# Calculated change in volume per atom, distance to the site's neighbours and substitution energy of bismuth-doped crystals

For 7 bismuth-doped crystals, I computed the change in volume per atom, distance to the site's neighbours and substitution energy with GPAW at the PBEsol level, and the results are collected in the following table.

| crystal | crystal structure | defect | change in volume (%) | mean distance to neighbours (Å) | substitution energy (eV) |
|---|---|---|---|---|---|
| SnC | zinc blende | Bi-doped, cell of 32 atoms | 1.6 | 2.312 | 2.491 |
| Si9Ge | R3m | Bi-doped, cell of 40 atoms | 1.3 | 2.623 | 1.517 |
| SiGe | P-3m1 | Bi-doped, cell of 32 atoms | 2.3 | 2.641 | 1.490 |
| Si5Ge3 | Pmm2 | Bi-doped, +1.5% biaxial strain in the (001) plane, cell of 32 atoms | 0.8 | 2.657 | 1.390 |
| Si3Sn | P-4m2 | Bi-doped, cell of 32 atoms | 0.4 | 2.668 | 1.035 |
| ZnCd5Se6 | R3 | Bi-doped, cell of 24 atoms | 2.2 | 2.900 | 1.923 |
| CdPbTe2 | R-3m | Bi-doped, cell of 28 atoms | 0.0 | 3.100 | 1.086 |

Where one crystal has a larger change in volume per atom than another, its substitution energy is in most cases higher too. Bi-doped SiGe does not fit this tendency: its change in volume per atom is larger than that of Bi-doped SnC (2.3 % against 1.6 %), yet its substitution energy is lower (1.490 eV against 2.491 eV). Bi-doped SnC has the highest substitution energy in the table, at 2.491 eV, while Bi-doped Si3Sn has the lowest, at 1.035 eV. All defects considered here are neutral. Their energies are given for atoms exchanged with the pure elements.